Crystals that contain nickel: mean nearest-neighbour distance and formation energy

Here are 18 crystals that contain nickel with their mean nearest-neighbour distance and formation energy. These values come from PBE calculations run in VASP 6.6.1. The mean atomic mass isn't a calculated result. It follows directly from the chemical formula. Whether every one of these crystals can be made is a separate question that these calculations do not answer. Some exist only on paper.

<table>
<tr><th>crystal</th><th>mean nearest-neighbour distance (Å)</th><th>mean atomic mass (u)</th><th>formation energy (eV/atom)</th></tr>
<tr><td>LuNi2P2C (I4/mmm)</td><td>2.0322</td><td>61</td><td>−0.51</td></tr>
<tr><td>CoNiP2 (Pmma)</td><td>2.2985</td><td>45</td><td>−0.45</td></tr>
<tr><td>V2NiS4 (C2/m)</td><td>2.3307</td><td>41</td><td>−0.81</td></tr>
<tr><td>Co2NiRuSi8 (P4/mmm)</td><td>2.3394</td><td>42</td><td>−0.40</td></tr>
<tr><td>AlCoNi (half-Heusler)</td><td>2.3762</td><td>48</td><td>0.07</td></tr>
<tr><td>InNi4Si (P-6m2)</td><td>2.3988</td><td>63</td><td>−0.19</td></tr>
<tr><td>Ti2Ni3PtSi2 (Pm)</td><td>2.4474</td><td>65</td><td>−0.65</td></tr>
<tr><td>Co10NiCu (P3m1)</td><td>2.4578</td><td>59</td><td>0.02</td></tr>
<tr><td>Ni2Mo (P6_3/mmc)</td><td>2.4589</td><td>71</td><td>0.00</td></tr>
<tr><td>AlNi12SiGe2 (I4/mmm)</td><td>2.4950</td><td>57</td><td>−0.37</td></tr>
<tr><td>CoNi2Pt (Pmmm)</td><td>2.4988</td><td>93</td><td>−0.04</td></tr>
<tr><td>Ni3Pt (Pmmm)</td><td>2.5081</td><td>93</td><td>−0.04</td></tr>
<tr><td>NbNi6Mo (P2_1/m)</td><td>2.5108</td><td>68</td><td>−0.21</td></tr>
<tr><td>MgNi2AgGe2 (Pmn2_1)</td><td>2.5141</td><td>66</td><td>−0.22</td></tr>
<tr><td>Al4NiPt2Ru (Pmmm)</td><td>2.5827</td><td>82</td><td>−0.84</td></tr>
<tr><td>Hf4AlNi4Sn (P4/m)</td><td>2.6162</td><td>109</td><td>−0.58</td></tr>
<tr><td>Ni2PdPt (P4/mmm)</td><td>2.6328</td><td>105</td><td>−0.04</td></tr>
<tr><td>K2NiAs2 (Cmcm)</td><td>2.7570</td><td>57</td><td>−0.43</td></tr>
</table>

In this set, AlCoNi has the highest formation energy, 0.07 eV/atom, and Al4NiPt2Ru the lowest, −0.84 eV/atom. If you compare the mean atomic mass column with the formation energy column, there is no clear pattern between them in this set.